Computed volume per atom and density of crystals that contain arsenic

For 6 crystals that contain arsenic, the volume per atom and density were calculated with PBE+D4 in VASP and collected in the table below.

| crystal | structure | volume per atom (Å³) | density (g/cm³) |
|---|---|---|---|
| MnAs | NiAs type | 15.2 | 7.12 |
| Ta3Au2AsO13 | P1 | 15.2 | 7.00 |
| AlAs | zinc blende | 22.8 | 3.72 |
| YAs | rock salt | 26.5 | 5.14 |
| Ca3AsP | Pm-3m | 29.6 | 2.53 |
| GaAs | Amm2 | 30.2 | 3.98 |

- A higher density tended to go with a smaller volume per atom in this table.
- An example that did not follow was YAs against AlAs. The density was 5.14 g/cm³ for YAs and 3.72 g/cm³ for AlAs, yet the volume per atom of YAs (26.5 Å³) was larger than that of AlAs (22.8 Å³).
- The mean atomic mass of YAs is 81.9 u, while that of AlAs is 51.0 u. This is why YAs ends up denser than AlAs, even though each of its atoms occupies more volume.